## Calculated band gap and mean nearest-neighbour distance for films with (11-20) faces that contain oxygen

The 13 films with (11-20) faces that contain oxygen in the table come with their band gap and mean nearest-neighbour distance. These are PBEsol results from the unnamed code.

```
crystal,crystal structure,film,band gap (eV),mean nearest-neighbour distance (Å)
KClO3(11-20),R3m,8.6 Å,5.301,1.7531
ZnSiO3(11-20),R-3,9.5 Å,2.991,1.7725
LiNbO3(11-20),R3c,5.1 Å,3.593,1.8507
GaCuO2(11-20),R-3m,5.9 Å,0.747,1.8518
CaRu2O6(11-20),P-31m,5.2 Å,0.249,1.8639
KBrO3(11-20),R3m,8.9 Å,4.152,1.8897
MgZn3O4(11-20),R3m,6.4 Å,1.674,1.8979
LiSbO3(11-20),R-3,10.4 Å,2.219,1.9640
NaMoO2(11-20),R-3m,8.5 Å,0.000,2.0974
CaZnO2(11-20),R-3m,4.8 Å,1.009,2.1014
SrBi2O6(11-20),P-31m,8.4 Å,0.826,2.1072
SrZrO2(11-20),R3m,3.6 Å,0.000,2.1369
ZrHfCO(11-20),R3m,8.1 Å,0.000,2.1767
```

Crystals with a larger mean nearest-neighbour distance mostly have a smaller band gap. LiSbO3(11-20) and GaCuO2(11-20) go against this tendency. LiSbO3(11-20) has the larger mean nearest-neighbour distance (1.9640 Å against 1.8518 Å), but its band gap is larger (2.219 eV against 0.747 eV). The mean nearest-neighbour distance ranges from 1.7531 Å for KClO3(11-20) to 2.1767 Å for ZrHfCO(11-20). The mean nearest-neighbour distance of KBrO3(11-20) (1.8897 Å) is close to that of MgZn3O4(11-20) (1.8979 Å). The band gap, however, is 4.152 eV for KBrO3(11-20) and 1.674 eV for MgZn3O4(11-20).